The values of density of states near the Fermi level, mean nearest-neighbour distance and work function below were calculated, not measured. They cover 12 films with (100) faces that contain tungsten and were obtained with PBEsol in VASP.

| crystal | crystal structure | film | DOS within 0.2 eV of the Fermi level (states/eV per atom) | mean nearest-neighbour distance (Å) | work function (eV) |
|---|---|---|---|---|---|
| TiWO4(100) | I-4m2 | 5.9 Å | 0.446 | 1.87 | 4.197 |
| Ru3W3Se2O10(100) | – | 10 Å, Se at the surface | 0.511 | 1.99 | 4.718 |
| W2SO3(100) | – | 10 Å, S at the surface | 0.371 | 2.00 | 4.719 |
| FeCo2WP2(100) | Pmn2_1 | 7.2 Å | 1.024 | 2.23 | 4.868 |
| Ti2WSi6(100) | – | 8 Å, Si at the surface | 0.469 | 2.49 | 4.240 |
| NbWSi4(100) | Cmmm | 6.8 Å | 0.795 | 2.57 | 4.269 |
| WMo2(100) | Fmmm | 6.3 Å | 1.231 | 2.57 | 4.095 |
| TiW2(100) | Fmmm | 6.3 Å | 1.268 | 2.60 | 3.970 |
| W4Mo(100) | C2/m | 12.9 Å | 0.725 | 2.62 | 4.435 |
| WMo(100) | Cmmm | 7.9 Å | 1.280 | 2.64 | 4.168 |
| Ta7Ru2W5(100) | – | 11 Å, Ru at the surface | 0.855 | 2.67 | 4.058 |
| Ta7Al2W5(100) | – | 11 Å, Al at the surface | 0.675 | 2.70 | 3.607 |

Of all entries, FeCo2WP2(100) has the largest work function (4.868 eV). Ta7Al2W5(100) has the smallest (3.607 eV). As a tendency, a larger work function goes with a smaller mean nearest-neighbour distance. The tendency does not hold for FeCo2WP2(100) and TiWO4(100). FeCo2WP2(100) has a larger work function (4.868 eV vs. 4.197 eV). Its mean nearest-neighbour distance is nonetheless larger (2.23 Å vs. 1.87 Å). W4Mo(100) and WMo2(100) are another exception. W4Mo(100) has the larger work function, at 4.435 eV against 4.095 eV. Yet its mean nearest-neighbour distance is larger, at 2.62 Å against 2.57 Å. TiWO4(100) and WMo(100) have nearly the same work function, 4.197 eV and 4.168 eV. Their mean nearest-neighbour distance differs clearly: 1.87 Å against 2.64 Å. Averaged over the 3 crystals that contain oxygen, the work function is 4.545 eV. The remaining crystals give 4.190 eV.